Outward shift of the neighbours, defect formation energy and maximum shift of a host atom of point defects in crystals that contain aluminium

The table lists outward shift of the neighbours, defect formation energy and maximum shift of a host atom for 6 point defects in crystals that contain aluminium. All values were calculated with r2SCAN+rVV10 in the unnamed code.

```
crystal     crystal structure                                            defect  mean outward shift of neighbours (Å)  defect formation energy (eV)  max. shift of a host atom (Å)
CaAl8Au4Si               P4mm        Au vacancy (site 3 of 4), cell of 27 atoms                                −0.116                          3.14                           0.12
Al3CoRu2                 Cmmm       Al vacancy (14-fold site), cell of 23 atoms                                −0.023                          4.71                           0.12
TiV3Al2C2                P3m1  Al-on-V antisite (site 1 of 3), cell of 32 atoms                                 0.049                          1.69                           0.05
Li2VAlO4                 Pmmn                Li-on-V antisite, cell of 32 atoms                                 0.096                         −0.23                           0.23
ScAlN2                 P4/mmm                      Al vacancy, cell of 63 atoms                                 0.244                          6.02                           0.27
Na7Al3O8                  P-1        Al vacancy (site 3 of 3), cell of 35 atoms                                 0.298                         12.22                           0.75
```

The largest maximum shift of a host atom is that of the Al vacancy in Na7Al3O8, at 0.75 Å. The smallest maximum shift of a host atom is that of the Al-on-V antisite in TiV3Al2C2, at 0.05 Å. Outward shift of the neighbours and maximum shift of a host atom tend to rise together. Where the outward shift of the neighbours is larger, the maximum shift of a host atom is mostly larger. The Al-on-V antisite in TiV3Al2C2 goes against this: its outward shift of the neighbours is larger than that of the Au vacancy in CaAl8Au4Si (0.049 Å against −0.116 Å), yet its maximum shift of a host atom is smaller (0.05 Å against 0.12 Å).

The energies listed assume neutral defects and the pure elements as the source and sink of atoms.